Crystals of four elements: volume per atom and shear modulus

The table below lists volume per atom and shear modulus for 8 crystals of four elements, calculated with PET-MAD-S 1.6 in UPET.

```
crystal      structure  volume per atom (Å³)  shear modulus (GPa)
Zn3Cd4Te6Se        R3m                 31.35                17.64
Mg4TeSeS2           Pm                 26.07                16.97
ZnCu2GeSe4         I-4                 21.84                27.15
Ba2Cu2CS         P-6m2                 20.69                13.13
In3Au8Pd4Bi     I4/mmm                 18.04                18.39
TiW2MoGe8           Pm                 15.82               100.82
ScAlIn2N4        I-42m                 13.90                66.76
Nb2V2CN3          P3m1                  9.87               206.47
```

Shear modulus and volume per atom tend to move in opposite directions: where shear modulus is higher, volume per atom is usually smaller. The tendency does not hold for Zn3Cd4Te6Se and Ba2Cu2CS. With shear modulus values of 17.64 GPa and 13.13 GPa, the volume per atom of Zn3Cd4Te6Se is larger: 31.35 Å³ against 20.69 Å³. Volume per atom is largest for Zn3Cd4Te6Se (31.35 Å³) and smallest for Nb2V2CN3 (9.87 Å³). The 3 entries that contain selenium have an average volume per atom of 26.42 Å³, compared with 15.66 Å³ for all other entries.